# Calculated minimum direct gap, electron affinity and ionisation energy of films that contain tin

What follows is a table of 9 films that contain tin together with their minimum direct gap, electron affinity and ionisation energy. The values are not measured but calculated, using LAK as implemented in VASP. It should be said that the structures were not relaxed in these calculations but had been relaxed beforehand with r2SCAN.

```
crystal        crystal structure              film  minimum direct gap (eV)  electron affinity (eV)  ionisation energy (eV)
SnSe(001)              rock salt            12.0 Å                      1.1                   3.081                   4.186
Si2Ge3Sn(010)               Imm2  18.2 Å, H-capped                      1.0                   3.295                   4.275
Si3Sn(100)                  C2/m  13.2 Å, H-capped                      1.4                   3.450                   4.867
SnPbTe2(110)              P4/mmm             9.5 Å                      0.4                   3.615                   3.992
SnPbTeSe(100)             P4/nmm             8.8 Å                      0.9                   3.627                   4.412
PtSnSe(001)                P2_13            12.7 Å                      0.8                   4.471                   5.146
SnSiO4(100)              P-42_1m             6.8 Å                      2.9                   5.176                   8.066
Ge2SnO6(001)                C2/c            10.6 Å                      2.0                   5.613                   7.530
HfSnO4(100)                 Cmmm             6.8 Å                      2.5                   5.629                   8.018
```

The minimum direct gap and the ionisation energy tend to go together: where the minimum direct gap is larger, the ionisation energy is mostly higher as well. A departure from this tendency is seen for SnSe(001) and PtSnSe(001). Of the two, SnSe(001) has the larger minimum direct gap, 1.1 eV compared with 0.8 eV, whereas its ionisation energy, 4.186 eV, is lower than the 5.146 eV of PtSnSe(001). Among these crystals the minimum direct gap is largest for SnSiO4(100), at 2.9 eV, and smallest for SnPbTe2(110), at 0.4 eV. Averaged over the 3 crystals that contain oxygen, the minimum direct gap comes to 2.5 eV, compared with 0.9 eV for the remainder.